Calculations with PBE in GPAW were carried out for 14 crystals that contain nitrogen, and the resulting volume per atom and density are tabulated below. The mean atomic mass is not a calculated result but follows from the formula.

```
crystal,structure,volume per atom (Å³),mean atomic mass (u),density (g/cm³)
Ta3Cr3W2N4,P4mm,11.441,94,13.577
WMoN2,P-3m1,10.107,77,12.643
TiWN,P31m,12.202,82,11.146
TaCrN2,P-6,10.321,65,10.496
TaNb3N4,Pm-3m,10.729,64,9.976
VMoN2,P-3m1,9.416,44,7.711
YIn3N4,Pm-3m,13.494,61,7.528
AlIn2N3,P-3m1,11.443,50,7.223
Ge3Sn3N8,R-3m,11.896,49,6.841
TiNbVN3,C2/c,9.778,39,6.616
Ge2SiN4,Cc,11.078,33,4.912
YSc4AlN6,Cm,11.522,32,4.561
AlAsN2,P3m1,14.464,32,3.729
SiC2N4,Cc,7.577,15,3.386
```

Among the crystals listed, the volume per atom is largest for AlAsN2 at 14.464 Å³ and smallest for SiC2N4 at 7.577 Å³. Sorting by the mean atomic mass does not bring the volume per atom into any recognisable order. Crystals that contain aluminium, 3 in number, have a mean volume per atom of 12.476 Å³. For the others the mean is 10.731 Å³.